A table of lattice parameter a and net spin moment per atom for crystals of space group P6/mmm

For 6 crystals of space group P6/mmm, lattice parameter a and net spin moment per atom were computed with VASP at the LDA level and are collected below.

| crystal | a (Å) | net moment per atom (μB) |
|---|---|---|
| EuGe2 | 4.281 | 2.3 |
| LaEuGe4 | 4.319 | 1.2 |
| NiAu | 4.946 | 0.2 |
| CdCo | 5.002 | 0.6 |
| CoSb | 5.256 | 0.1 |
| Cs2Co3SN2 | 5.895 | 0.4 |

We find the smallest net spin moment per atom for CoSb, 0.1 μB, and the largest for EuGe2, 2.3 μB. Crystals with a larger lattice parameter a tend to have a smaller net spin moment per atom.

Compared with NiAu, CdCo has a larger lattice parameter a (5.002 Å versus 4.946 Å) and yet a larger net spin moment per atom (0.6 μB versus 0.2 μB). Crystals that contain cobalt (3 in total) have a mean net spin moment per atom of 0.4 μB, against 1.2 μB for the others.